### Calculated values of density and lattice parameter a for crystals with the rock-salt structure

For 10 crystals with the rock-salt structure, the density and lattice parameter a were calculated with vdW-DF2 using VASP, and the results are given in the table.

| crystal | density (g/cm³) | a (Å) |
|---|---|---|
| LaBi | 7.2 | 6.85 |
| NaI | 3.5 | 6.57 |
| BaS | 4.0 | 6.56 |
| PbSe | 7.2 | 6.41 |
| YSb | 5.4 | 6.36 |
| PbS | 6.8 | 6.17 |
| BaO | 5.5 | 5.70 |
| ScS | 3.4 | 5.34 |
| HfC | 12.0 | 4.73 |
| NiO | 6.2 | 4.32 |

For the crystals considered here, lattice parameter a and density vary largely independently of each other.